Calculated values (HSE06, VASP) of the band gap, effective hole mass and density are listed for 12 crystals of three elements.

```
crystal            band gap (eV)  hole mass (mₑ)  density (g/cm³)
CaMg2Se3 (P-3m1)             3.2           0.398             4.06
MnBe3Se4 (P-43m)             2.7           0.446             4.31
CdCu2I4 (I-42m)              2.7           0.609             5.14
YGaN2 (R-3m)                 2.6           0.734             6.54
Al3GaP4 (Amm2)               2.3           0.310             2.79
ScAuS2 (R-3m)                2.2           0.421             5.52
Cs2Pb2O3 (R-3m)              2.1           0.334             6.22
Cs2Ge2O3 (R-3m)              1.8           0.320             4.52
CsNa2As (Heusler)            1.2           0.265             3.66
Al2SbAs (P3m1)               1.0           0.254             4.00
Zn3PbTe4 (P-43m)             0.6           0.505             5.68
Ca3SnSe4 (Pm-3m)             0.4           0.033             4.33
```

The effective hole mass is largest for YGaN2 (0.734 mₑ) and smallest for Ca3SnSe4 (0.033 mₑ). Crystals with a larger effective hole mass mostly have a higher density as well. Counterexample: MnBe3Se4 and Cs2Pb2O3. Effective hole mass: 0.446 mₑ and 0.334 mₑ. Density: 4.31 g/cm³ and 6.22 g/cm³. So MnBe3Se4 has the larger effective hole mass and yet the lower density. A further counterexample is Al3GaP4 compared with Ca3SnSe4. Its effective hole mass is larger (0.310 mₑ against 0.033 mₑ), and its density is nevertheless lower (2.79 g/cm³ against 4.33 g/cm³).